Calculated shear modulus and density of crystals that contain silicon

This table lists the shear modulus and density of 9 crystals that contain silicon, which I calculated with Tersoff in LAMMPS.

| crystal | structure | shear modulus (GPa) | density (g/cm³) |
|---|---|---|---|
| Si13Ge | R3m | 52 | 2.6 |
| Si13Ge | Cm | 52 | 2.6 |
| Si9Ge | Cm | 53 | 2.7 |
| Si9Ge | Imm2 | 53 | 2.7 |
| Si7Ge3 | R3m | 54 | 3.3 |
| Si7Ge3 | Cm | 54 | 3.3 |
| SiGe | P3m1 | 56 | 3.9 |
| Si5Ge9 | R3m | 57 | 4.4 |
| SiC3 | Imm2 | 438 | 3.2 |

Most crystals with a higher density also come out with a higher shear modulus. SiGe has a higher density than SiC3 (3.9 g/cm³ against 3.2 g/cm³), yet its shear modulus is lower (56 GPa against 438 GPa).